Mean nearest-neighbour distance, work function and density of states near the Fermi level of films with (001) faces

Here are 9 films with (001) faces. We calculated their mean nearest-neighbour distance, work function and density of states near the Fermi level with PBE, using Quantum ESPRESSO 7.5.

```
crystal       crystal structure    film  mean nearest-neighbour distance (Å)  work function (eV)  DOS within 0.2 eV of the Fermi level (states/eV per atom)
Zr(001)                     fcc   9.1 Å                                3.090                 3.9                                                       1.97
Ru(001)                     fcc   3.8 Å                                2.517                 4.7                                                       1.90
VC(001)               rock salt  16.6 Å                                2.032                 4.2                                                       0.57
ZrN(001)              rock salt   4.6 Å                                2.242                 2.6                                                       0.49
HfTi4N5(001)               Immm  15.3 Å                                2.084                 3.1                                                       0.47
Ca2Ag7(001)                Cmcm  21.4 Å                                2.909                 3.9                                                       0.42
MoP4(001)                  C2/c   8.2 Å                                2.237                 4.8                                                       0.40
SnP(001)              rock salt   5.6 Å                                2.687                 4.6                                                       0.36
GaPt(001)                 P2_13   9.9 Å                                2.574                 4.6                                                       0.32
```

Which crystal has the largest mean nearest-neighbour distance? That's Zr(001), at 3.090 Å. The smallest belongs to VC(001), at 2.032 Å. Sort by the density of states near the Fermi level and look at the mean nearest-neighbour distance. It jumps around. No clear relation.